Minimum direct gaps for a set of crystals that contain oxygen

The table below lists the minimum direct gaps of 20 crystals that contain oxygen, as calculated with PBE in FLEUR. The structures used here are those obtained from a previous relaxation with r2SCAN. The mean atomic mass given in the table is not a result of the calculations but follows directly from the formula.

| crystal | structure | minimum direct gap (eV) | mean atomic mass (u) |
|---|---|---|---|
| TiSiO4 | Pmn2_1 | 1.6 | 23.3 |
| BaHfAl2O6 | P4/mmm | 2.6 | 46.6 |
| ScNbPb2O6 | P4/mmm | 1.5 | 64.8 |
| Rb3AuO | Pm-3m | 0.2 | 93.9 |
| NaLaO2 | R-3m | 4.5 | 48.5 |
| SnO2 | fluorite | 1.6 | 50.2 |
| HfTiO4 | I4_1/amd | 3.6 | 48.4 |
| ZrTi3O8 | Immm | 2.1 | 30.2 |
| In2O3 | R-3c | 1.2 | 55.5 |
| Y2O3 | P2_1/m | 2.8 | 45.2 |
| CaHfO3 | cubic perovskite | 3.9 | 53.3 |
| Ba2SrTi3O9 | Cmmm | 2.0 | 43.3 |
| SrTiAl2O6 | R32 | 2.0 | 28.5 |
| LaAlO3 | R-3c | 3.9 | 42.8 |
| Ba2Cl2O | Cmmm | 3.3 | 72.3 |
| ScAl3O6 | Cm | 4.4 | 22.2 |
| La2O3 | Pbcn | 4.0 | 65.2 |
| CaTiAl2O6 | R32 | 2.2 | 23.8 |
| YNbO4 | P-4m2 | 2.1 | 41.0 |
| InCu7O4 | C2/m | 0.6 | 52.0 |

In these data, knowledge of the minimum direct gap gives little indication of the mean atomic mass. The mean minimum direct gap is 4.1 eV among the 3 crystals that contain lanthanum and 2.2 eV among those that do not. Of the crystals listed, NaLaO2 has the largest minimum direct gap, at 4.5 eV, and Rb3AuO the smallest minimum direct gap, at 0.2 eV.